Table: volume per atom, Poisson's ratio, formation energy and density of crystals that contain nitrogen

Below are 12 crystals that contain nitrogen. For each one, the table gives volume per atom, Poisson's ratio, formation energy and density. The values come from PBEsol calculations in VASP.

```
crystal,structure,volume per atom (Å³),Poisson's ratio,formation energy (eV/atom),density (g/cm³)
CrN,rock salt,8.3,0.291,-0.4986,6.59
InB2N3,P3m1,8.7,0.297,-0.2275,5.68
VMoN2,Pmm2,9.2,0.231,-0.9940,7.93
MoN,P6_3mc,9.8,0.236,-0.6408,9.28
Ta3NbN4,C2,10.7,0.202,-1.3352,13.48
TaVN,P4/nmm,11.4,0.268,-1.0046,11.96
ZrHf3N4,Cmmm,11.4,0.255,-1.9818,12.38
Sc4InN5,I4/m,11.5,0.219,-1.6162,5.28
ZrHf2C2N,P3m1,12.1,0.197,-1.3761,11.11
YSc2InN4,C2/m,12.3,0.235,-1.4347,5.89
YScIn2N4,I-4m2,12.7,0.262,-0.8757,6.84
AlTlPN,Pmc2_1,18.1,0.312,-0.2111,6.36
```

The Poisson's ratio ranges from 0.197 for ZrHf2C2N to 0.312 for AlTlPN. Poisson's ratio and formation energy tend to go together. Where the Poisson's ratio is higher, the formation energy is usually higher too. ZrHf3N4 and Ta3NbN4 are one exception. The Poisson's ratio of ZrHf3N4 is higher (0.255 against 0.202). But its formation energy is lower (-1.9818 eV/atom against -1.3352 eV/atom).